Listed are 9 sheets that contain tellurium with their layer spacing, density of states near the Fermi level and mean nearest-neighbour distance, all computed at the r2SCAN+D3(BJ) level in GPAW.

```json
[
  {"crystal": "Ti2PTe2", "form": "parallel, Te over P", "layer spacing (Å)": 9.65, "DOS within 0.2 eV of the Fermi level (states/eV per atom)": 0.397, "mean nearest-neighbour distance (Å)": 2.591},
  {"crystal": "HfTiTe2Se2", "form": "2 layers", "layer spacing (Å)": 6.48, "DOS within 0.2 eV of the Fermi level (states/eV per atom)": 0.264, "mean nearest-neighbour distance (Å)": 2.655},
  {"crystal": "NbRhTe2Se2", "form": "2 layers", "layer spacing (Å)": 6.49, "DOS within 0.2 eV of the Fermi level (states/eV per atom)": 0.122, "mean nearest-neighbour distance (Å)": 2.577},
  {"crystal": "CuTe", "form": "2 layers", "layer spacing (Å)": 7.04, "DOS within 0.2 eV of the Fermi level (states/eV per atom)": 0.352, "mean nearest-neighbour distance (Å)": 2.583},
  {"crystal": "SnTeS", "form": "3 layers", "layer spacing (Å)": 6.30, "DOS within 0.2 eV of the Fermi level (states/eV per atom)": 0.231, "mean nearest-neighbour distance (Å)": 2.724},
  {"crystal": "HfTe2", "form": "3 layers", "layer spacing (Å)": 6.96, "DOS within 0.2 eV of the Fermi level (states/eV per atom)": 0.159, "mean nearest-neighbour distance (Å)": 2.880},
  {"crystal": "GeTeSe", "form": "2 layers", "layer spacing (Å)": 6.59, "DOS within 0.2 eV of the Fermi level (states/eV per atom)": 0.494, "mean nearest-neighbour distance (Å)": 2.645},
  {"crystal": "CdSnTeSe", "form": "3 layers", "layer spacing (Å)": 8.20, "DOS within 0.2 eV of the Fermi level (states/eV per atom)": 0.125, "mean nearest-neighbour distance (Å)": 2.754},
  {"crystal": "As2TeC2", "form": "2 layers", "layer spacing (Å)": 9.37, "DOS within 0.2 eV of the Fermi level (states/eV per atom)": 0.203, "mean nearest-neighbour distance (Å)": 2.062}
]
```

No clear link between mean nearest-neighbour distance and density of states near the Fermi level appears here. The density of states near the Fermi level is highest for GeTeSe and lowest for NbRhTe2Se2, at 0.494 states/eV per atom and 0.122 states/eV per atom. Similar mean nearest-neighbour distance does not imply similar density of states near the Fermi level: HfTiTe2Se2 and GeTeSe have 2.655 Å and 2.645 Å but 0.264 states/eV per atom and 0.494 states/eV per atom.